The band gap, density and volume per atom of crystals of space group I4_1/amd from calculation

Calculations with VASP at the TPSS level supply the band gap, density and volume per atom of the 13 crystals of space group I4_1/amd assembled in the table. The column of mean atomic masses derives from the formulas and not from the calculations.

```
crystal  band gap (eV)  density (g/cm³)  volume per atom (Å³)  mean atomic mass (u)
Sb                 0.0              7.0                 29.00                121.76
Sn                 0.0              7.1                 27.59                118.71
LaGa2              0.0              6.6                 23.48                 92.79
LaSi2              0.0              5.0                 21.45                 65.03
LaGe2              0.0              6.5                 24.05                 94.72
SnO2               1.6              6.0                 13.99                 50.24
LiInO2             2.0              5.8                 10.99                 38.44
CaCrO4             2.2              3.1                 14.09                 26.01
LaVO4              3.1              4.5                 15.46                 42.31
LiGaO2             3.4              5.1                  8.80                 27.17
CaMoO4             3.8              3.6                 15.32                 33.34
LiYO2              4.4              4.2                 12.74                 31.96
LiAlO2             6.1              3.5                  7.87                 16.48
```

In most of these crystals a higher mean atomic mass is matched by a higher density, although this holds as a tendency rather than a rule. A counterexample is provided by LaSi2, whose mean atomic mass is higher than that of LiInO2 (65.03 u against 38.44 u) while its density is lower (5.0 g/cm³ against 5.8 g/cm³).

Since density is the mean atomic mass divided by the volume per atom, the lower density of LaSi2 relative to LiInO2 despite its heavier atoms is accounted for by their larger volume per atom, 21.45 Å³ against 10.99 Å³. Averaged over the 8 crystals that contain oxygen, the density is 4.5 g/cm³, while the other crystals average 6.4 g/cm³.